Films that contain niobium and their calculated mean nearest-neighbour distance and density of states near the Fermi level

Listed here are 15 films that contain niobium with their mean nearest-neighbour distance and density of states near the Fermi level, calculated at the PBE level using Quantum ESPRESSO 7.5.

```
crystal          crystal structure                     film  mean nearest-neighbour distance (Å)  DOS within 0.2 eV of the Fermi level (states/eV per atom)
Ti2Nb5(001)                      –  12 Å, Ti at the surface                                2.809                                                       1.31
TaNb3(110)                   Fm-3m                    9.4 Å                                2.771                                                       1.37
Nb3Te4(0001)                P6_3/m                    9.1 Å                                2.755                                                       0.82
NbIr3(111)              Cu3Au type                    6.8 Å                                2.706                                                       0.85
Ta2NbRu3(110)               P4/mmm                    6.5 Å                                2.657                                                       0.77
NbAlRu2(110)                P4/mmm                    6.6 Å                                2.610                                                       0.79
TiNbSi2Ge2(100)                 C2                    6.5 Å                                2.594                                                       0.57
NbV(010)                      Cmmm                    4.6 Å                                2.576                                                       1.52
NbP(11-20)                 WC type                    6.7 Å                                2.482                                                       0.68
Nb2C(11-20)              CdI2 type                    6.3 Å                                2.111                                                       0.88
NbMoCN(11-20)               P6_3mc                    7.3 Å                                2.107                                                       0.67
TaNbCN(11-20)                 P3m1                    4.5 Å                                2.105                                                       0.71
Nb2VCN2(001)                I4/mmm                   20.0 Å                                2.089                                                       0.55
HfTa2NbO8(010)                Imm2                    7.0 Å                                1.976                                                       0.34
NbVN2(11-20)                  P3m1                    9.3 Å                                1.898                                                       0.75
```

The mean nearest-neighbour distance ranges from 1.898 Å for NbVN2(11-20) to 2.809 Å for Ti2Nb5(001). Crystals with a higher density of states near the Fermi level mostly have a larger mean nearest-neighbour distance as well. Compared with Nb3Te4(0001), NbV(010) has a higher density of states near the Fermi level, 1.52 states/eV per atom against 0.82 states/eV per atom. Its mean nearest-neighbour distance, however, is smaller: 2.576 Å for NbV(010) and 2.755 Å for Nb3Te4(0001).